# Data set: density, formation energy, maximum zone-centre phonon frequency without LO shift and mean nearest-neighbour distance of crystals of space group Cm

This data set contains 11 crystals of space group Cm. For each, UPET with PET-OMat-S provides the calculated density, formation energy, maximum zone-centre phonon frequency without LO shift and mean nearest-neighbour distance.

| crystal | density (g/cm³) | formation energy (eV/atom) | max. phonon at Γ, no LO shift (cm⁻¹) | mean nearest-neighbour distance (Å) |
|---|---|---|---|---|
| Zn3Cd3Te5Se | 5.4 | −0.4659 | 184.24 | 2.684 |
| Sc2Ge2Te3S2 | 4.7 | −0.7872 | 264.47 | 2.653 |
| MgCd3Se2S2 | 4.5 | −0.8045 | 292.32 | 2.567 |
| Al2Ni3Sb2 | 7.0 | −0.3276 | 298.57 | 2.499 |
| Cr2WMoN4 | 9.9 | −0.4621 | 654.37 | 2.075 |
| TiTa5C2N4 | 12.3 | −0.9416 | 758.82 | 2.089 |
| CrAlB3 | 4.1 | −0.0959 | 807.34 | 1.945 |
| Al2In4Sb3N3 | 5.5 | −0.1775 | 840.21 | 2.279 |
| Ge5C3 | 5.6 | 0.6038 | 923.21 | 1.923 |
| Si5SnC4 | 3.9 | 0.5472 | 1009.89 | 1.875 |
| Si3Pb5C2 | 7.9 | 0.4720 | 1537.52 | 2.362 |

- Si5SnC4 shows the smallest mean nearest-neighbour distance (1.875 Å), while Zn3Cd3Te5Se shows the largest (2.684 Å).
- In most cases, a crystal whose mean nearest-neighbour distance is larger has a lower maximum zone-centre phonon frequency without LO shift.
- The tendency does not hold for Si3Pb5C2 and CrAlB3. Although Si3Pb5C2 has a larger mean nearest-neighbour distance (2.362 Å, against 1.945 Å for CrAlB3), its maximum zone-centre phonon frequency without LO shift of 1537.52 cm⁻¹ is higher than the 807.34 cm⁻¹ of CrAlB3.